Results on defect formation energy and gap between filled and empty levels for point defects in crystals that contain sulfur

The table below lists defect formation energy and gap between filled and empty levels for 16 point defects in crystals that contain sulfur, all calculated at the PBE level with CP2K 2026.2.

| crystal | crystal structure | defect | defect formation energy (eV) | gap between filled and empty levels (eV) |
|---|---|---|---|---|
| WMoS4 | – | S-on-Mo antisite, sheet, cell of 36 atoms | 6.2 | 0.4 |
| ZnS | P6_3mc | S vacancy (site 2 of 2), +2.4% biaxial strain in the (0001) plane, cell of 31 atoms | 3.6 | 1.6 |
| LiAuS | Fddd | Au vacancy, cell of 23 atoms | 1.1 | 0.0 |
| MgHgS2 | R3m | S vacancy (next to 3 Hg and 1 Mg), cell of 27 atoms | 1.4 | 1.3 |
| CdHgSeS | R3m | Cd interstitial, cell of 29 atoms | 1.1 | 0.4 |
| OsS2 | Pa-3 | S-on-Os antisite, cell of 24 atoms | 3.2 | 0.0 |
| Pb2SeS | R-3m | S interstitial, cell of 29 atoms | 1.4 | 0.1 |
| ZnCdSeS | Pmm2 | S vacancy, cell of 31 atoms | 2.7 | 1.4 |
| HfSeS | – | Hf vacancy, sheet, cell of 35 atoms | 7.8 | 0.1 |
| PbS | rock salt | Cu interstitial, cell of 33 atoms | 1.4 | 0.0 |
| Zr2HfSnS8 | C2/m | S vacancy (next to 1 Hf, 1 Sn and 1 Zr), cell of 23 atoms | 1.1 | 0.0 |
| PtS | P4_2/mmc | S-on-Pt antisite, −0.75% biaxial strain in the (001) plane, cell of 32 atoms | 0.7 | 0.3 |
| Ge2TeS | Cm | Te vacancy, cell of 35 atoms | 2.1 | 0.1 |
| Mg3ZnS4 | Pm-3m | S vacancy (next to 6 Mg), cell of 31 atoms | 3.7 | 0.0 |
| GaInCu2S4 | I-4 | In-on-Cu antisite (site 2 of 2), cell of 32 atoms | 2.0 | 0.0 |
| Ge2SeS | – | Se vacancy, sheet, cell of 31 atoms | 2.0 | 1.0 |

In this table, gap between filled and empty levels and defect formation energy show no clear relation to each other. The highest defect formation energy in the table belongs to the Hf vacancy in HfSeS, at 7.8 eV, and the lowest to the S-on-Pt antisite in PtS, at 0.7 eV.

The defects are neutral, and their energies are for atoms exchanged with the pure elements.